Listed here are 12 selenium-doped crystals with their maximum atomic spin moment and maximum gap near the Fermi level. The values come from calculations with HSE06@PBE, run in GPAW. Structural relaxation preceded these calculations and was done with r2SCAN.

\begin{tabular}{lrrrr}
\hline
crystal & crystal structure & defect & max. spin moment of an atom (μB) & max. gap near the Fermi level (eV) \\
\hline
Cs2IF & P4/mbm & Se-doped, cell of 32 atoms & 0.330 & 2.19 \\
Li3BrCl2 & Immm & Se-doped, cell of 30 atoms & 0.314 & 4.11 \\
KNaCl2 & P4/mmm & Se-doped, cell of 32 atoms & 0.363 & 2.97 \\
K2BrClO6 & R3m & Se-doped, cell of 40 atoms & 0.131 & 3.57 \\
CaCl2 & Pnnm & Se-doped, cell of 24 atoms & 0.366 & 3.61 \\
BaBrF & P4/nmm & Se-doped, cell of 24 atoms & 0.344 & 3.50 \\
SrClF & P4/nmm & Se-doped, cell of 24 atoms & 0.345 & 4.14 \\
KClO3 & P2\_1/m & Se-doped, cell of 40 atoms & 0.146 & 4.85 \\
BaBr2 & Pnma & Se-doped, cell of 24 atoms & 0.345 & 2.75 \\
BaI2 & P-62m & Se-doped, cell of 27 atoms & 0.276 & 2.09 \\
Na4AgCl5 & Immm & Se-doped, cell of 30 atoms & 0.165 & 2.59 \\
CsClO3 & R3m & Se-doped, cell of 35 atoms & 0.141 & 4.74 \\
\hline
\end{tabular}

In this set the maximum atomic spin moment is largest for Se-doped CaCl2 (0.366 μB) and smallest for Se-doped K2BrClO6 (0.131 μB). Sorting the table by maximum gap near the Fermi level does not bring the maximum atomic spin moments into any clear order.